### Bulk modulus, lattice parameter a and shear modulus of crystals of space group Pmm2 that contain silicon

Calculated values of bulk modulus, lattice parameter a and shear modulus are given below for 8 crystals of space group Pmm2 that contain silicon. All were obtained with PET-OMat-S using UPET.

```
crystal,bulk modulus (GPa),a (Å),shear modulus (GPa)
TaNiSi2,163.9,3.41,49.0
CoPdSiGe,155.8,3.28,50.9
TiTaMo2Si4,172.7,3.02,64.4
CoIrSiGe,182.9,2.90,73.2
Sr2Au2SiGe,55.2,4.39,24.6
Si5Ge2SnC4,129.6,3.40,70.8
Ni2PtSi2Ge,155.1,3.31,47.4
Ta3NbSi4,172.7,3.29,54.9
```

The bulk modulus is mostly lower where the lattice parameter a is larger. This tendency is not followed by TaNiSi2 and Ni2PtSi2Ge. Although TaNiSi2 has the larger lattice parameter a (3.41 Å against 3.31 Å), its bulk modulus is higher (163.9 GPa against 155.1 GPa). Among the crystals listed, Sr2Au2SiGe has the largest lattice parameter a, at 4.39 Å, and CoIrSiGe the smallest, at 2.90 Å.